### A table of densities of states at the Fermi level for crystals that contain tungsten

Using Quantum ESPRESSO 7.5 with LDA, the densities of states at the Fermi level were calculated for 9 crystals that contain tungsten, and the table below gives the values. Relaxed structures were taken from a prior step with PBE. The mean atomic mass follows from the chemical formula alone and is not a result of the calculations.

| crystal | DOS at the Fermi level (states/eV per atom) | mean atomic mass (u) |
|---|---|---|
| VWO4 (Cmmm) | 0.654 | 49.8 |
| WMoO4 (Cmmm) | 0.295 | 57.3 |
| VWS4 (Cmmm) | 0.907 | 60.5 |
| TiWN2 (P3m1) | 0.587 | 64.9 |
| VWN2 (P3m1) | 0.367 | 65.7 |
| WSnS5 (I4mm) | 0.443 | 66.1 |
| WMoN2 (P3m1) | 0.337 | 77.0 |
| VWSe4 (Cmmm) | 0.948 | 91.8 |
| NbW (I4_1/amd) | 0.646 | 138.4 |

No clear relation between mean atomic mass and density of states at the Fermi level appears in this table. Taken on their own, the 4 crystals that contain vanadium give a mean density of states at the Fermi level of 0.719 states/eV per atom, against 0.462 states/eV per atom for the rest. Along the series VWO4 0.654 states/eV per atom, VWS4 0.907 states/eV per atom, VWSe4 0.948 states/eV per atom, in which one element moves down its group, the density of states at the Fermi level rises at each step. Among these crystals, the highest density of states at the Fermi level belongs to VWSe4 (0.948 states/eV per atom) and the lowest density of states at the Fermi level to WMoO4 (0.295 states/eV per atom).